## Crystals of three elements: volume per atom, formation energy and density

For 9 crystals of three elements, the volume per atom, formation energy and density were calculated with PBE using Quantum ESPRESSO, and the results are collected in the table below. No calculation was needed for the mean atomic mass, which is obtained from the formula.

| crystal | volume per atom (Å³) | mean atomic mass (u) | formation energy (eV/atom) | density (g/cm³) |
|---|---|---|---|---|
| NaTi2O4 (spinel) | 11.806 | 26.10 | −2.74 | 3.67 |
| BSbO4 (P3_121) | 12.089 | 32.76 | −1.53 | 4.50 |
| KInF4 (I4/mcm) | 15.089 | 38.32 | −2.60 | 4.22 |
| V2GaN (P6_3/mmc) | 11.772 | 46.40 | −0.79 | 6.55 |
| Cu2BrCl (Cm) | 21.544 | 60.61 | −0.35 | 4.67 |
| FeCo2Ge (Heusler) | 11.823 | 61.59 | −0.17 | 8.65 |
| GaBBi2 (P3m1) | 26.899 | 124.62 | 0.56 | 7.69 |
| Ta2WMo3 (Amm2) | 16.532 | 138.93 | −0.08 | 13.96 |
| Au7SiGe (P3m1) | 17.987 | 164.39 | 0.09 | 15.18 |

As the mean atomic mass becomes higher, the formation energy mostly becomes higher too, with some exceptions. KInF4 and BSbO4 go against this tendency. The mean atomic mass is higher for KInF4 (38.32 u) than for BSbO4 (32.76 u), whereas the formation energy of KInF4, −2.60 eV/atom, is lower than that of BSbO4, −1.53 eV/atom.